# Calculated formation energy, volume per atom and maximum zone-centre phonon frequency without LO shift of crystals of space group P-6m2

The following table gives calculated values of formation energy, volume per atom and maximum zone-centre phonon frequency without LO shift for 19 crystals of space group P-6m2. The calculations were carried out in CP2K at the optB88-vdW level.

```
crystal   formation energy (eV/atom)  volume per atom (Å³)  max. phonon at Γ, no LO shift (cm⁻¹)
PbBiAsI2                     -0.3057                46.508                                 170.2
InPbAsI2                     -0.4502                43.303                                 237.9
ScPbAsI2                     -0.7084                41.739                                 289.2
Ca2AsBr                      -1.5612                33.297                                 212.3
WSn3Te8                       0.0957                31.970                                 174.2
TiMo3Te8                     -0.3219                27.855                                 271.4
GaInS2                       -0.7298                24.728                                 318.0
TiWTe2S2                     -0.6598                22.737                                 387.2
TiMo3Se8                     -0.7370                21.907                                 327.6
WMoSe4                       -0.5931                21.525                                 334.3
TaSnS4                       -0.7031                21.330                                 380.8
NbSnS4                       -0.7012                21.257                                 364.2
ReSnS4                       -0.2561                20.764                                 390.2
WSnS4                        -0.4994                20.625                                 399.4
ReWSe2S2                     -0.5368                19.538                                 411.6
TaReS4                       -0.9399                18.780                                 392.3
Al6CuIr                      -0.2941                15.737                                 378.8
TaNbC2                       -0.6078                11.279                                 730.3
HfTiN2                       -1.9758                10.613                                 659.7
```

Within the table, PbBiAsI2 has the largest volume per atom, at 46.508 Å³, while HfTiN2 has the smallest, at 10.613 Å³. On the whole, the maximum zone-centre phonon frequency without LO shift is lower where the volume per atom is larger, even if not every pair of crystals follows this pattern.

Not all crystals follow the trend, as TiWTe2S2 and NbSnS4 show. The volume per atom is larger for TiWTe2S2 (22.737 Å³ versus 21.257 Å³), but the maximum zone-centre phonon frequency without LO shift of TiWTe2S2, 387.2 cm⁻¹, is higher than that of NbSnS4, 364.2 cm⁻¹. The mean volume per atom amounts to 43.850 Å³ among the 3 crystals that contain lead and to 21.496 Å³ among the remaining ones.